Elastic constant C13, c-axis Drude plasma energy and mean nearest-neighbour distance of crystals of three elements

Using the unnamed code and PBEsol, the elastic constant C13, c-axis Drude plasma energy and mean nearest-neighbour distance were calculated for 10 crystals of three elements, as listed in the table below.

| crystal | C13 (GPa) | c-axis Drude plasma energy (eV) | mean nearest-neighbour distance (Å) |
|---|---|---|---|
| Ti2AlRu (P3m1) | 101.1 | 2.3 | 2.62 |
| Ti3Cu2Mo (P4/mmm) | 126.0 | 3.7 | 2.64 |
| AlMoN2 (P3m1) | 168.1 | 3.7 | 1.90 |
| V2GaC (R-3m) | 110.8 | 4.1 | 2.17 |
| La2CuPd (P4/mmm) | 54.8 | 4.8 | 3.11 |
| Al2CuRu (P4/mmm) | 125.3 | 5.0 | 2.56 |
| CuIr2W (P4/mmm) | 231.2 | 6.1 | 2.64 |
| InCuAu2 (P-6m2) | 104.7 | 7.0 | 2.73 |
| InNiCu (I4mm) | 129.8 | 7.3 | 2.57 |
| Cu2AgSn (P-6m2) | 75.3 | 7.9 | 2.52 |

Knowing the mean nearest-neighbour distance of a crystal in this table tells you little about its c-axis Drude plasma energy. Although the mean nearest-neighbour distance is almost the same for Al2CuRu and Cu2AgSn, at 2.56 Å and 2.52 Å, the c-axis Drude plasma energy differs clearly: 5.0 eV against 7.9 eV.